Listed are 7 crystals of space group R-3m that contain iodine together with their band gap, volume per atom and formation energy. The values were calculated in the unnamed code with PBE. No calculation enters the mean atomic mass, which is determined by the formula of each crystal.

| crystal | band gap (eV) | volume per atom (Å³) | formation energy (eV/atom) | mean atomic mass (u) |
|---|---|---|---|---|
| Na3LiI4 | 3.671 | 32.86 | -1.3503 | 72.94 |
| Na3CuI4 | 1.749 | 31.46 | -1.0012 | 80.01 |
| Na3AuI4 | 1.435 | 33.01 | -0.9763 | 96.69 |
| LaTaP2I2 | 0.000 | 26.00 | -0.2869 | 105.93 |
| CuAg3I4 | 0.266 | 27.77 | -0.1998 | 111.84 |
| Cs4NbBiI12 | 0.386 | 50.00 | -1.1036 | 130.91 |
| CuAu3I4 | 0.000 | 26.60 | 0.0652 | 145.26 |

At the upper end of the formation energy values stands CuAu3I4, with 0.0652 eV/atom. At the lower end stands Na3LiI4, with -1.3503 eV/atom. Crystals with a higher formation energy tend, on the whole, to have a smaller band gap.

The tendency does not hold for Na3CuI4 and Cs4NbBiI12. With a formation energy of -1.0012 eV/atom, Na3CuI4 exceeds Cs4NbBiI12 (-1.1036 eV/atom) in this respect, but its band gap of 1.749 eV is larger than that of Cs4NbBiI12, which is 0.386 eV. For the subset of 3 crystals that contain sodium, the average formation energy amounts to -1.1093 eV/atom, whereas the other crystals give an average of -0.3813 eV/atom.

Band gaps from PBE usually underestimate the measured values.